Calculated values of effective electron mass and band gap for crystals that contain oxygen

The effective electron mass and band gap of 8 crystals that contain oxygen were computed at the PBE level with GPAW. The table below gives the results.

<table>
<tr><th>crystal</th><th>electron mass (mₑ)</th><th>band gap (eV)</th></tr>
<tr><td>MgSO4 (Cmcm)</td><td>0.5</td><td>5.59</td></tr>
<tr><td>NaNbBi2O6 (P4mm)</td><td>0.4</td><td>1.44</td></tr>
<tr><td>SiGe2SnO8 (C2/c)</td><td>0.2</td><td>1.47</td></tr>
<tr><td>HfTiO4 (Pnc2)</td><td>2.0</td><td>3.12</td></tr>
<tr><td>Ba4ZrHf2TiO12 (I4mm)</td><td>0.8</td><td>2.65</td></tr>
<tr><td>ScAlCu2O4 (P2/m)</td><td>0.7</td><td>1.93</td></tr>
<tr><td>Na5AuSO2 (P4/mmm)</td><td>0.5</td><td>2.00</td></tr>
<tr><td>KNa3O2 (Pn-3m)</td><td>0.3</td><td>1.51</td></tr>
</table>

Crystals with a larger band gap mostly had a larger effective electron mass as well. Against this, MgSO4 had a larger band gap than Ba4ZrHf2TiO12 (5.59 eV and 2.65 eV), while its effective electron mass was smaller (0.5 mₑ and 0.8 mₑ). Of all entries, HfTiO4 gave the largest effective electron mass (2.0 mₑ) and SiGe2SnO8 the smallest (0.2 mₑ).